### A table of computed density of states near the Fermi level and maximum atomic spin moment for films with (001) faces

Using RPBE in VASP 6.6.1, we computed the density of states near the Fermi level and maximum atomic spin moment of 8 films with (001) faces. The table summarizes these results. All structures had been relaxed with PBE before these calculations.

\begin{tabular}{lrrrr}
\hline
crystal & crystal structure & film & DOS within 0.2 eV of the Fermi level (states/eV per atom) & max. spin moment of an atom (μB) \\
\hline
VO2(001) & P4\_2/mnm & 5.7 Å & 0.493 & 1.139 \\
Ni3Pt(001) & C2/c & 7.3 Å & 1.698 & 0.790 \\
TaVWSi6(001) & – & 13 Å, V at the surface & 0.561 & 0.860 \\
CoCu2(001) & I4/mmm & 5.6 Å & 0.865 & 1.689 \\
Mn3AsP2(001) & – & 9 Å, As at the surface & 0.691 & 2.566 \\
Mn3BP2(001) & – & 9 Å, B at the surface & 0.763 & 2.139 \\
Ag3Ir2(001) & – & 10 Å, Ir at the surface & 1.038 & 1.205 \\
Fe2Au3(001) & – & 10 Å, Fe at the surface & 1.125 & 3.095 \\
\hline
\end{tabular}

At 3.095 μB, Fe2Au3(001) shows the largest maximum atomic spin moment of the set. Ni3Pt(001) shows the smallest, with 0.790 μB. No systematic dependence of the maximum atomic spin moment on the density of states near the Fermi level appears in these data.